## Films that contain sulfur compared by electron affinity, ionisation energy and minimum direct gap

For a first look at films that contain sulfur, the table shows the electron affinity, ionisation energy and minimum direct gap of 11 of them, as calculated with RPBE in SIESTA. A different method, PBEsol, was used earlier to relax the crystal structures.

```
crystal           crystal structure    film  electron affinity (eV)  ionisation energy (eV)  minimum direct gap (eV)
HfSnS4(100)                    P2_1  12.4 Å                   5.734                    6.34                     0.67
Cd3Se2S(11-20)                P-3m1   7.9 Å                   4.385                    5.18                     0.79
ReMoTe2S2(110)                 Imm2  10.0 Å                   4.254                    4.45                     0.36
ZnHgSeS(11-20)                 P3m1  10.1 Å                   4.159                    5.57                     1.41
MgCd3Se3S(11-20)                R3m  10.6 Å                   3.841                    5.77                     1.93
AgPS3(010)                     C2/m  10.1 Å                   3.538                    5.06                     1.73
Mg5TeS4(11-20)                 R-3m   7.5 Å                   3.160                    4.41                     1.25
MgZn3S4(11-20)                 P3m1   7.7 Å                   2.857                    6.21                     3.35
MgS(10-10)                   P6_3mc   6.9 Å                   2.748                    6.06                     3.35
PbSO3(010)                   P2_1/m   5.3 Å                   2.529                    5.91                     3.53
Sr4Se3S(10-10)                 R-3m   6.3 Å                   2.437                    3.82                     1.54
```

- There is a tendency here: a larger minimum direct gap usually goes along with a smaller electron affinity.
- MgZn3S4(11-20) and Sr4Se3S(10-10) go against this. With 3.35 eV, MgZn3S4(11-20) has the larger minimum direct gap (for Sr4Se3S(10-10) it is 1.54 eV), but the electron affinity of MgZn3S4(11-20), 2.857 eV, is larger than that of Sr4Se3S(10-10), 2.437 eV.
- Likewise, MgCd3Se3S(11-20) has a larger minimum direct gap than Mg5TeS4(11-20) (1.93 eV and 1.25 eV), and still its electron affinity (3.841 eV) is larger than that of Mg5TeS4(11-20) (3.160 eV).